# The band gap, electron affinity and ionisation energy of films that contain tin

The 8 films that contain tin in the table below were calculated with LDA in VASP 6.6.1, and for each we give the band gap, electron affinity and ionisation energy. The geometries used throughout were relaxed beforehand with PBE, a different method from the one used for the properties.

```
crystal         crystal structure              film  band gap (eV)  electron affinity (eV)  ionisation energy (eV)
Si3Sn(11-20)                  R3m  10.2 Å, H-capped            0.9                     3.8                    4.73
MgSn2O3(010)               P2_1/m             6.0 Å            1.4                     3.4                    4.86
Si4GeSn(010)                 Imm2   4.0 Å, H-capped            1.4                     3.5                    4.94
Ge5Sn(110)                   C2/m   7.9 Å, H-capped            1.2                     3.8                    4.96
Ge4SnTe4S(010)                 Cm             6.3 Å            0.6                     4.5                    5.16
Sn3N4(0001)                P6_3/m             6.9 Å            0.2                     5.9                    6.12
Rb2SnBr6(111)               Fm-3m            12.7 Å            1.4                     5.2                    6.58
ZnSnO3(0001)                  R-3            14.3 Å            1.6                     5.6                    7.27
```

Crystals with a larger electron affinity mostly show a higher ionisation energy too, although not every pair need follow this. Compare Si3Sn(11-20) and Si4GeSn(010). Si3Sn(11-20) has the larger electron affinity, 3.8 eV against 3.5 eV, yet the ionisation energy of Si3Sn(11-20), at 4.73 eV, is lower than the 4.94 eV of Si4GeSn(010). The ionisation energy is highest for ZnSnO3(0001) (7.27 eV) and lowest for Si3Sn(11-20) (4.73 eV).